**Table of density and formation energy for crystals that contain cobalt**

For 9 crystals that contain cobalt I calculated the density and formation energy with r2SCAN in the unnamed plane-wave code. The results are in the table that follows.

```
crystal,density (g/cm³),formation energy (eV/atom)
CoAuSi2 (Pmn2_1),9.251,-0.0276
VCoSi (Pnma),6.496,-0.5526
CoSi (CsCl type),6.853,-0.3417
CoPdSi (P-62m),8.672,-0.3755
ThZn4Co (Cmcm),8.898,-0.1223
CoNiIrRuSi8 (Pmm2),6.351,-0.4046
TiCoCu (Imma),7.546,-0.0603
CeYCo6B4 (P6/mmm),8.053,-0.3982
CoCu2Ag3Sn6 (P-3m1),8.302,0.1007
```

In general, a higher density goes with a higher formation energy in this set, with some exceptions. An example against the trend: CoPdSi has a higher density than TiCoCu, 8.672 g/cm³ compared with 7.546 g/cm³, and still a lower formation energy, -0.3755 eV/atom compared with -0.0603 eV/atom.